Worked example: mean nearest-neighbour distance and energy above the bulk of sheets that contain arsenic

Here 13 sheets that contain arsenic are set out with their mean nearest-neighbour distance and energy above the bulk. None of these figures is measured: each was computed with PBE+D3(BJ) in GPAW.

```
crystal              form  mean nearest-neighbour distance (Å)  energy above the bulk (J/m²)
Bi4AsTe4Cl   single layer                                3.019                         0.462
AsI3             2 layers                                2.870                         0.217
Sc2Bi2As3I3      2 layers                                2.795                         0.454
WMoAs2I2     single layer                                2.642                         0.591
GePbAs2      single layer                                2.572                         0.637
PtAsBr       single layer                                2.549                         0.424
Fe2AsI           4 layers                                2.487                         0.692
LuVAs2Cl2    single layer                                2.450                         0.335
Zn2AsBr          2 layers                                2.444                         0.315
Ge2AsP           2 layers                                2.406                         0.521
NbAsS4       single layer                                2.396                         0.436
TaV2AsS6     single layer                                2.259                         0.531
AuAsP2Se7    single layer                                2.247                         0.341
```

In this table there is no clear relation between the mean nearest-neighbour distance and the energy above the bulk.